### Results on elastic constant C13, elastic constant C11 and minimum optical phonon frequency for crystals of two elements

Calculations with SevenNet at the SevenNet-l3i5 level have now been completed for 9 crystals of two elements, and the table gives their elastic constant C13, elastic constant C11 and minimum optical phonon frequency.

| crystal | structure | C13 (GPa) | C11 (GPa) | min. optical phonon at Γ (cm⁻¹) |
|---|---|---|---|---|
| Al2Co | CdI2 type | 134 | 280.1 | -66.5 |
| Cu5Sn3 | P-6m2 | 66 | 132.2 | -31.8 |
| NiRu5 | P-3m1 | 186 | 371.7 | 29.6 |
| CuCl | wurtzite | 41 | 64.2 | 31.8 |
| Y6O | P-31m | 27 | 60.0 | 77.9 |
| CuRu3 | R-3m | 235 | 407.1 | 80.5 |
| InN | wurtzite | 83 | 197.1 | 85.5 |
| V2Mn | CdI2 type | 95 | 300.6 | 94.8 |
| FePd | R-3m | 154 | 276.7 | 102.6 |

No clear connection between minimum optical phonon frequency and elastic constant C13 appears in these results. Among these crystals, FePd has the highest minimum optical phonon frequency (102.6 cm⁻¹) and Al2Co the lowest (-66.5 cm⁻¹).

Negative values in the phonon frequency table are imaginary frequencies written with a minus sign. A structure with such a frequency is not stable in this form.